Mean nearest-neighbour distance and elastic constant C13 of crystals that contain gallium

We have now calculated the mean nearest-neighbour distance and elastic constant C13 for 9 crystals that contain gallium, using r2SCAN+D4 in the unnamed plane-wave code, and the results are collected in the table.

```
crystal     structure  mean nearest-neighbour distance (Å)  C13 (GPa)
LuGaO3            R-3                                1.994        123
GaInCu2O4       P-6m2                                1.898        114
AlGaS3            R3c                                2.367         57
GaAlAs2           R3m                                2.447         36
GaAlSb2           R3m                                2.651         28
Ga3InSe2S2       P3m1                                2.441          9
Ga4TeSe2S        P3m1                                2.452          9
Ga2SeS          P-6m2                                2.391          9
Ga2TeSe         P-6m2                                2.497          8
```

Of the crystals in the table, LuGaO3 has the highest elastic constant C13, at 123 GPa, and Ga2TeSe the lowest, at 8 GPa. As a rough rule here, the higher the elastic constant C13, the smaller the mean nearest-neighbour distance.

Compare GaAlAs2 with Ga2SeS. The elastic constant C13 is higher for GaAlAs2 (36 GPa against 9 GPa), but the mean nearest-neighbour distance of GaAlAs2 is larger (2.447 Å against 2.391 Å). Likewise, GaAlSb2 has a higher elastic constant C13 than Ga3InSe2S2 (28 GPa and 9 GPa), while its mean nearest-neighbour distance is larger, with 2.651 Å for GaAlSb2 and 2.441 Å for Ga3InSe2S2. If we take only the 4 crystals that contain selenium, their mean elastic constant C13 is 9 GPa, while the rest of the table averages 72 GPa.